Calculated density of states near the Fermi level and work function of films with (001) faces

The table lists the density of states near the Fermi level and work function of 12 films with (001) faces. All values were calculated with PBE in VASP 6.6.1. Before these calculations, the structures were relaxed with PBEsol.

\begin{tabular}{lrrrr}
\hline
crystal & crystal structure & film & DOS within 0.2 eV of the Fermi level (states/eV per atom) & work function (eV) \\
\hline
TiN(001) & rock salt & 14.7 Å & 0.450 & 2.836 \\
HfTi2N3(001) & Immm & 13.7 Å & 0.371 & 3.219 \\
NbH(001) & I4/mmm & 9.8 Å & 0.952 & 3.760 \\
Mo(001) & bcc & 9.4 Å & 0.954 & 3.883 \\
Ta2NbC3(001) & Immm & 9.4 Å & 0.405 & 3.999 \\
Ti(001) & fcc & 4.1 Å & 1.392 & 4.029 \\
HfTiSi4(001) & P2/c & 8.4 Å & 0.539 & 4.098 \\
HfSi2(001) & Cmcm & 7.3 Å & 0.353 & 4.279 \\
TiSi2(001) & Cmcm & 8.9 Å & 0.368 & 4.486 \\
Ni2SiGe(001) & P2\_1 & 13.8 Å & 0.434 & 4.500 \\
WC(001) & Cmcm & 4.5 Å & 0.705 & 4.548 \\
Rh(001) & fcc & 20.9 Å & 1.377 & 5.077 \\
\hline
\end{tabular}

In this table, the work function and the density of states near the Fermi level show no clear relation. Ti(001) and HfTiSi4(001) have nearly the same work function, 4.029 eV and 4.098 eV. Their density of states near the Fermi level differs clearly, 1.392 states/eV per atom against 0.539 states/eV per atom.